## Results for films with (010) faces: mean nearest-neighbour distance and surface energy

Calculations with EAM in LAMMPS were carried out for 11 films with (010) faces, and the resulting mean nearest-neighbour distance and surface energy are collected below.

| crystal | crystal structure | film | mean nearest-neighbour distance (Å) | surface energy (J/m²) |
|---|---|---|---|---|
| TiTa(010) | Cmmm | 13.7 Å | 2.8130 | 1.651 |
| Al3Ag(010) | P2/c | 11.5 Å | 2.8110 | 1.064 |
| TiTa3(010) | Cmmm | 7.0 Å | 2.8100 | 1.808 |
| Ta2WMo(010) | Immm | 9.2 Å | 2.7502 | 2.200 |
| TaMo(010) | Cmmm | 11.5 Å | 2.7499 | 2.153 |
| TiW2(010) | Cmmm | 20.2 Å | 2.7412 | 1.838 |
| TiTaW2(010) | Cmm2 | 4.5 Å | 2.7388 | 2.075 |
| NiCu5(010) | C2/m | 7.2 Å | 2.5192 | 1.592 |
| NiCu2Pt(010) | Cm | 5.3 Å | 2.4935 | 2.353 |
| FeCoNi(010) | Imm2 | 5.3 Å | 2.4704 | 1.843 |
| Fe3Co(010) | Cmmm | 4.0 Å | 2.4372 | 1.613 |

A clear connection between the mean nearest-neighbour distance and the surface energy is not apparent in these data. Although the mean nearest-neighbour distance is almost equal for TiTa(010) and Al3Ag(010) (2.8130 Å against 2.8110 Å), the surface energy differs clearly, at 1.651 J/m² and 1.064 J/m². Values of the mean nearest-neighbour distance range from 2.4372 Å for Fe3Co(010) to 2.8130 Å for TiTa(010).